Below are 9 crystals that contain aluminium. Their minimum direct gap, effective hole mass and effective electron mass come from calculations with PBEsol in GPAW. The mean atomic mass is not a calculated result. It follows from the formula.

```
crystal     structure  minimum direct gap (eV)  hole mass (mₑ)  electron mass (mₑ)  mean atomic mass (u)
Al6Sb3As2P         Cm                     0.41           0.206                0.12                  59.0
AlFe2BiO6          R3                     0.51           1.565                1.60                  44.4
AlGaCu2Te4         Pc                     0.53           0.170                0.07                  91.8
Ga3AlAs4           Cm                     0.70           0.129                0.05                  67.0
Al2InAs3           Cm                     1.05           0.196                0.08                  65.6
Al2InAsP2        P3m1                     1.61           0.247                0.34                  50.9
ScAlInN3         P3m1                     2.21           0.688                0.53                  38.1
Al2CS            P3m1                     2.21           0.525                0.37                  24.5
AlN          P6_3/mmc                     3.28           0.521                0.31                  20.5
```

AlFe2BiO6 has the largest effective hole mass in the table, at 1.565 mₑ. Ga3AlAs4 has the smallest effective hole mass, at 0.129 mₑ. Crystals with a larger effective hole mass mostly have a larger effective electron mass as well. This is a trend, not a strict rule. An exception is AlN. Its effective hole mass is larger than that of Al2InAsP2, at 0.521 mₑ against 0.247 mₑ. Its effective electron mass is smaller, though, at 0.31 mₑ against 0.34 mₑ. Of the crystals in the table, 4 contain arsenic. On average, their effective hole mass is 0.195 mₑ. For the remaining ones it is 0.694 mₑ.